Table of change in volume per atom and distance to the site's neighbours for point defects in crystals that contain silicon

Below are 11 point defects in crystals that contain silicon. For each, the change in volume per atom and distance to the site's neighbours were calculated. The calculations used r2SCAN in the unnamed plane-wave code.

| crystal | crystal structure | defect | change in volume (%) | mean distance to neighbours (Å) |
|---|---|---|---|---|
| Si4GeC3 | P-43m | B-doped, cell of 64 atoms | -1.12 | 1.87 |
| Si6GeC5 | Pmm2 | 8.33% Ga | 1.26 | 1.99 |
| SiO2 | rutile | Cd-doped, cell of 48 atoms | 4.09 | 2.04 |
| MoSiC2 | P6_3mc | 12.5% Ta | 0.65 | 2.10 |
| MgCu2SiS4 | Pmn2_1 | Ga-doped, cell of 32 atoms | 1.13 | 2.27 |
| CoSi | CsCl type | 3.12% Zn | 0.81 | 2.47 |
| CoSi2 | fluorite | Ga-doped, cell of 24 atoms | 3.26 | 2.49 |
| CoNiSi2 | Pmn2_1 | 25% Sb, −1.5% biaxial strain in the (100) plane | 8.73 | 2.57 |
| CdSiP2 | I-42d | Ge-doped, cell of 40 atoms | 0.19 | 2.59 |
| Pd2Pt2Si3Ge | Pm | 8.33% Bi, −1.6% biaxial strain in the (001) plane | 3.42 | 2.85 |
| Hf5Si3 | P6_3/mcm | Sn-doped, cell of 48 atoms | 1.08 | 2.96 |

In change in volume per atom, CoNiSi2 with 25% Sb leads the table with 8.73 %. B-doped Si4GeC3 comes last with -1.12 %. Sorting by the distance to the site's neighbours does not sort the change in volume per atom in any clear way.